## Calculated bulk modulus, minimum optical phonon frequency and Young's modulus of crystals of four elements

Unnamed-code calculations at the PBE level were carried out for 14 crystals of four elements, and the resulting bulk modulus, minimum optical phonon frequency and Young's modulus are tabulated below.

```
crystal       structure  bulk modulus (GPa)  min. optical phonon at Γ (cm⁻¹)  Young's modulus (GPa)
Cs3La3Si2Cl4         Cc                  18                            23.41                  19.04
CsBa2AsBr2        P-6m2                  20                            28.23                  25.55
NaLi2Bi3S6         C2/m                  41                           -28.92                  56.62
BaMnBiAs         I4/mmm                  41                            36.83                  65.95
Al2Ga2Sb3As         R3m                  49                            38.94                  71.02
CoSnPF           P4/mmm                  60                          -119.92                  74.50
Al5Sb2As2P           Cm                  61                            60.96                  89.88
CaLaTa2O6         Fm-3m                 190                          -147.39                  92.05
Y2HfGeO7             Cm                 113                            98.16                 108.53
Li2TiCoO4          C2/m                 117                           -73.61                 156.02
Mg2SiSnN4           I-4                 144                           224.23                 196.22
TaNbAsP            Imm2                 182                           133.31                 262.42
YSc3AlN5            R3m                 193                           109.05                 315.11
TaNbCoRu5          Immm                 267                            65.77                 322.18
```

Among the crystals listed, TaNbCoRu5 has the highest bulk modulus, at 267 GPa, and Cs3La3Si2Cl4 the lowest, at 18 GPa. Crystals with a higher Young's modulus tend to have a higher bulk modulus as well.

An exception is formed by Li2TiCoO4 and CaLaTa2O6: the Young's modulus of Li2TiCoO4 (156.02 GPa) is higher than that of CaLaTa2O6 (92.05 GPa), yet its bulk modulus (117 GPa) is lower than that of CaLaTa2O6 (190 GPa). The 3 crystals that contain tantalum have a mean bulk modulus of 213 GPa, the others one of 78 GPa.

Imaginary phonon frequencies are listed in the table as negative numbers. Where one appears, the structure is taken to be unstable in the form given.